**Crystals that contain calcium compared by band gaps**

This entry covers 12 crystals that contain calcium. Their band gaps come from B3LYP calculations run in VASP 6.6.1. The crystal structures were relaxed with PBE before these calculations. The column for the mean atomic mass is taken from the formula rather than from the calculations.

| crystal | structure | mean atomic mass (u) | band gap (eV) |
|---|---|---|---|
| CaLiAlF6 | P-31c | 20.89 | 10.12 |
| KCaCO3F | P-6m2 | 22.60 | 6.33 |
| CaTiO3 | cubic perovskite | 27.19 | 3.61 |
| CaZrAl2O6 | R32 | 28.13 | 5.58 |
| CaSnO3 | cubic perovskite | 41.36 | 3.28 |
| Ca3GeO | Pm-3m | 41.77 | 0.95 |
| BaCaZr2O6 | P4/mmm | 45.59 | 5.09 |
| SrCaSn2O6 | Fm-3m | 46.11 | 3.05 |
| Ca9GeSn2O3 | P-3m1 | 47.92 | 0.87 |
| Ca3SnO | Pm-3m | 50.99 | 0.83 |
| Ca2ZrHfS6 | R3 | 54.22 | 2.88 |
| CaSn2PbO6 | Pmm2 | 58.07 | 2.97 |

Of all the crystals listed, CaLiAlF6 comes out with the largest band gap (10.12 eV), while Ca3SnO has the smallest (0.83 eV). The band gap mostly falls as the mean atomic mass rises. CaSn2PbO6 and Ca9GeSn2O3 go against this: CaSn2PbO6 has a mean atomic mass of 58.07 u and Ca9GeSn2O3 one of 47.92 u, but the band gap is 2.97 eV for CaSn2PbO6 and 0.87 eV for Ca9GeSn2O3, so that of CaSn2PbO6 is larger. Splitting the table helps here: 5 crystals contain tin, with a mean band gap of 2.20 eV, against 4.94 eV for the others.